Each row of the table below is one of 9 films with (001) faces that contain silicon. The columns give the minimum direct gap, ionisation energy and electron affinity, which we calculated with PBE in CP2K 2026.2. As a first step, done beforehand, the crystal structures had been relaxed with PBEsol.

| crystal | crystal structure | film | minimum direct gap (eV) | ionisation energy (eV) | electron affinity (eV) |
|---|---|---|---|---|---|
| SiGeO4(001) | C2 | 12.7 Å | 2.863 | 8.1 | 5.28 |
| SiO2(001) | P4_32_12 | 8.8 Å | 3.598 | 8.1 | 4.56 |
| ZrSiO4(001) | – | 13 Å, O at the surface | 4.155 | 7.5 | 3.46 |
| TiSiO4(001) | P2/c | 6.7 Å | 1.883 | 6.0 | 4.30 |
| Zr5Si5S4O16(001) | – | 13 Å, S at the surface | 1.673 | 5.9 | 4.54 |
| Si(001) | diamond | 4.1 Å, H-capped | 2.626 | 5.6 | 3.33 |
| Al2SiO5(001) | Cmcm | 4.5 Å | 2.882 | 5.1 | 2.34 |
| Zr5Si5Se4O16(001) | – | 13 Å, Se at the surface | 0.783 | 4.6 | 4.19 |
| CaMgSi(001) | Pnma | 8.2 Å | 0.242 | 2.7 | 2.47 |

The ionisation energy and the electron affinity tended to move together. Crystals whose ionisation energy was higher mostly had an electron affinity that was larger. The trend did not hold for every pair. ZrSiO4(001) had the higher ionisation energy (7.5 eV against 5.9 eV), yet its electron affinity (3.46 eV) was smaller than that of Zr5Si5S4O16(001) (4.54 eV).